Calculated formation energy, volume per atom, bulk modulus and Young's modulus, crystals that contain titanium

Calculated values of formation energy, volume per atom, bulk modulus and Young's modulus for 6 crystals that contain titanium are given below. All runs used PBEsol in GPAW.

```json
[
  {"crystal": "TiGeO4 (Cmmm)", "formation energy (eV/atom)": -2.422, "volume per atom (Å³)": 10.0, "bulk modulus (GPa)": 233.75, "Young's modulus (GPa)": 312.03},
  {"crystal": "Ti3TaC4 (Pm-3m)", "formation energy (eV/atom)": -0.900, "volume per atom (Å³)": 10.2, "bulk modulus (GPa)": 291.62, "Young's modulus (GPa)": 508.56},
  {"crystal": "BaSrHfTiO6 (Pmmm)", "formation energy (eV/atom)": -3.284, "volume per atom (Å³)": 13.2, "bulk modulus (GPa)": 177.03, "Young's modulus (GPa)": 265.65},
  {"crystal": "TiAlIrRu (P4mm)", "formation energy (eV/atom)": -0.876, "volume per atom (Å³)": 13.8, "bulk modulus (GPa)": 239.46, "Young's modulus (GPa)": 268.58},
  {"crystal": "TiAlWMo (P4mm)", "formation energy (eV/atom)": -0.195, "volume per atom (Å³)": 15.5, "bulk modulus (GPa)": 191.94, "Young's modulus (GPa)": 248.65},
  {"crystal": "TiZnCu2S4 (I-42m)", "formation energy (eV/atom)": -0.771, "volume per atom (Å³)": 18.5, "bulk modulus (GPa)": 88.28, "Young's modulus (GPa)": 54.06}
]
```

The formation energy ranged from -3.284 eV/atom for BaSrHfTiO6 up to -0.195 eV/atom for TiAlWMo. The table showed a tendency for the formation energy to be higher in crystals whose volume per atom was larger. One case ran the other way: BaSrHfTiO6, with the larger volume per atom (13.2 Å³ against 10.0 Å³ for TiGeO4), had a formation energy of -3.284 eV/atom, lower than the -2.422 eV/atom of TiGeO4. The formation energy of TiGeO4 (-2.422 eV/atom) differed clearly from that of Ti3TaC4 (-0.900 eV/atom), even though their volume per atom was nearly equal (10.0 Å³ and 10.2 Å³).